**Crystals of three elements: calculated effective hole mass and elastic constant C12**

The following values of effective hole mass and elastic constant C12 were obtained from PBE+D3(BJ) calculations in SIESTA 5.4.2 for 10 crystals of three elements.

| crystal | hole mass (mₑ) | C12 (GPa) |
|---|---|---|
| BaLiP (P-62m) | 0.28 | 32.68 |
| BiSbI6 (R3) | 1.23 | 9.19 |
| CaPbF4 (R-3m) | 5.26 | 54.58 |
| Mg3Ag2Se4 (P-43m) | 0.25 | 42.25 |
| Na2Cd3Te4 (P-43m) | 0.28 | 26.75 |
| SiSnC2 (P6_3mc) | 0.48 | 83.21 |
| CaZn3O4 (P-43m) | 0.94 | 99.20 |
| Cs3BrCl2 (P-6m2) | 4.04 | 12.13 |
| Ga2TeSe (P-3m1) | 0.12 | 21.10 |
| ZnHgS2 (P3m1) | 0.23 | 51.83 |

The elastic constant C12 ranges from 9.19 GPa for BiSbI6 to 99.20 GPa for CaZn3O4. No clear connection between the effective hole mass and the elastic constant C12 can be seen among these crystals.